Using GPAW at the PW91 level, we have calculated the density, lattice parameter c and mean nearest-neighbour distance of 16 crystals with the wurtzite structure, and the table below sets them side by side. The mean atomic mass in the table is not a result of the calculations but follows directly from the formula.

```
crystal  density (g/cm³)  c (Å)  mean atomic mass (u)  mean nearest-neighbour distance (Å)
HgTe               7.427   7.70                164.09                               2.8758
CdTe               5.566   7.63                120.00                               2.8529
AlSb               4.127   7.21                 74.37                               2.6860
GeSn               5.339   7.19                 95.67                               2.6800
CdSe               5.391   7.13                 95.69                               2.6737
ZnTe               5.479   7.15                 96.49                               2.6666
HgS                7.143   6.93                116.33                               2.5964
CdS                4.648   6.81                 72.23                               2.5577
MgS                2.035   6.48                 28.18                               2.4612
SiGe               3.797   6.52                 50.36                               2.4232
ZnS                4.023   6.30                 48.72                               2.3538
PtSi               9.375   6.88                111.58                               2.3472
InN                6.709   5.78                 64.41                               2.1775
MgO                2.758   5.11                 20.15                               1.9897
GaN                5.742   5.29                 41.87                               1.9869
AlN                3.189   5.02                 20.49                               1.9042
```

We can see a general tendency here: where the density is higher, the mean atomic mass is mostly higher as well. GaN is one case that doesn't fit. Its density of 5.742 g/cm³ is higher than the 4.127 g/cm³ of AlSb. Its mean atomic mass of 41.87 u is lower than the 74.37 u of AlSb.

Although the atoms of AlSb are heavier, it is the less dense of the two, because they take up more room: 29.9 Å³ per atom against 12.1 Å³ for GaN. Since density is the mean atomic mass divided by the volume per atom, this larger volume accounts for the result. In the series ZnS 4.023 g/cm³, CdS 4.648 g/cm³, HgS 7.143 g/cm³, only one element changes, moving down a group of the periodic table, and the density rises at every step.